I ran PBE calculations in SIESTA for 6 crystals of space group Pnma that contain platinum and collected their lattice parameter c, mean nearest-neighbour distance and lattice parameter b in the table below.

```
crystal,c (Å),mean nearest-neighbour distance (Å),b (Å)
PtSi,6.01,2.452,3.6265
Pt2Si,7.40,2.395,3.7515
PtGe,6.19,2.535,3.7553
HfPtSi,7.59,2.575,3.9185
ZrPtSi,7.62,2.593,3.9349
YPt,5.60,2.889,4.5507
```

The data show a positive link between lattice parameter b and mean nearest-neighbour distance, although some crystals may not follow it. An example against the trend: Pt2Si has a larger lattice parameter b than PtSi, 3.7515 Å compared with 3.6265 Å, and still a smaller mean nearest-neighbour distance, 2.395 Å compared with 2.452 Å. I find the largest lattice parameter b for YPt, 4.5507 Å, and the smallest lattice parameter b for PtSi, 3.6265 Å.